Calculated minimum optical phonon frequency, bulk modulus and lattice parameter a of crystals of space group P6_3mc

We ran PET-OMat-S+D3(BJ) calculations in UPET for 8 crystals of space group P6_3mc. The table shows the resulting minimum optical phonon frequency, bulk modulus and lattice parameter a.

| crystal | min. optical phonon at Γ (cm⁻¹) | bulk modulus (GPa) | a (Å) |
|---|---|---|---|
| TaInC2 | 43.77 | 150.1 | 3.55 |
| SiSnC2 | 85.55 | 163.3 | 3.32 |
| Al2SeS | 24.48 | 32.9 | 3.64 |
| GeSeS | 28.89 | 38.5 | 3.51 |
| NbInC2 | 49.05 | 143.2 | 3.56 |
| NbGaC2 | 67.34 | 155.2 | 3.41 |
| TaGaC2 | 49.65 | 158.8 | 3.41 |
| GaInS2 | 22.07 | 31.9 | 3.73 |

The minimum optical phonon frequency and the bulk modulus mostly go together: a higher minimum optical phonon frequency usually means a higher bulk modulus. NbInC2 and TaInC2 break the trend. With 49.05 cm⁻¹, the minimum optical phonon frequency of NbInC2 is higher than the 43.77 cm⁻¹ of TaInC2. The bulk modulus of NbInC2 is lower, though: 143.2 GPa against 150.1 GPa.

Across the table, the minimum optical phonon frequency ranges from 22.07 cm⁻¹ for GaInS2 to 85.55 cm⁻¹ for SiSnC2. The 3 crystals that contain sulfur have a mean minimum optical phonon frequency of 25.15 cm⁻¹. For the others, the mean is 59.07 cm⁻¹.